The table lists transverse speed of sound, Poisson's ratio and Young's modulus for 7 crystals of space group P3m1, calculated with PBEsol in the unnamed plane-wave code.

| crystal | transverse speed of sound (km/s) | Poisson's ratio | Young's modulus (GPa) |
|---|---|---|---|
| TaNbGe | 1.88 | 0.395 | 107 |
| MgZn5O6 | 2.81 | 0.366 | 113 |
| HfCdN2 | 2.51 | 0.346 | 167 |
| Ti3NbAl2N2 | 4.90 | 0.217 | 294 |
| Ga2InBi2P | 1.67 | 0.320 | 49 |
| AlGaBi2 | 1.79 | 0.284 | 55 |
| Al2CuAg | 2.21 | 0.371 | 84 |

The highest Poisson's ratio belongs to TaNbGe (0.395), the lowest to Ti3NbAl2N2 (0.217). The Poisson's ratio does not follow the transverse speed of sound in any clear way. For the 3 crystals that contain aluminium, the mean Poisson's ratio comes to 0.291. The remaining crystals give 0.357.